Results for crystals that contain carbon: transverse speed of sound and elastic constant C33

The table lists transverse speed of sound and elastic constant C33 for 13 crystals that contain carbon, calculated with PET-OMAD-S in UPET 0.3.1. The mean atomic mass is not a calculated result. It follows from the chemical formula.

<table>
<tr><th>crystal</th><th>transverse speed of sound (km/s)</th><th>C33 (GPa)</th><th>mean atomic mass (u)</th></tr>
<tr><td>HfTaNb2C4 (I-4m2)</td><td>3.7</td><td>584</td><td>74</td></tr>
<tr><td>Zr2TaC2N (P-3m1)</td><td>4.1</td><td>421</td><td>67</td></tr>
<tr><td>HfMoPC (P3m1)</td><td>3.5</td><td>445</td><td>79</td></tr>
<tr><td>NbVCO (R3m)</td><td>3.2</td><td>320</td><td>43</td></tr>
<tr><td>TiTaVC2 (R3m)</td><td>3.6</td><td>372</td><td>61</td></tr>
<tr><td>Zr2Ta3Si2C3 (R3m)</td><td>2.5</td><td>284</td><td>82</td></tr>
<tr><td>HfTiNb2C2N2 (P3m1)</td><td>3.8</td><td>528</td><td>58</td></tr>
<tr><td>Zr3HfC3N (R3m)</td><td>4.3</td><td>399</td><td>63</td></tr>
<tr><td>TaNbVC3 (I4mm)</td><td>4.1</td><td>525</td><td>60</td></tr>
<tr><td>Si7C (P3m1)</td><td>4.8</td><td>245</td><td>26</td></tr>
<tr><td>WSi3C4 (P3m1)</td><td>4.3</td><td>479</td><td>40</td></tr>
<tr><td>Nb3VC2N2 (R3m)</td><td>4.1</td><td>411</td><td>48</td></tr>
<tr><td>LaB2C2 (P4/mbm)</td><td>4.5</td><td>197</td><td>37</td></tr>
</table>

Si7C has the highest transverse speed of sound, at 4.8 km/s. Zr2Ta3Si2C3 has the lowest, at 2.5 km/s. Where the mean atomic mass is higher, the transverse speed of sound is usually lower. Compared with NbVCO, Zr2TaC2N has a higher mean atomic mass (67 u against 43 u) but a higher transverse speed of sound (4.1 km/s against 3.2 km/s), contrary to the tendency.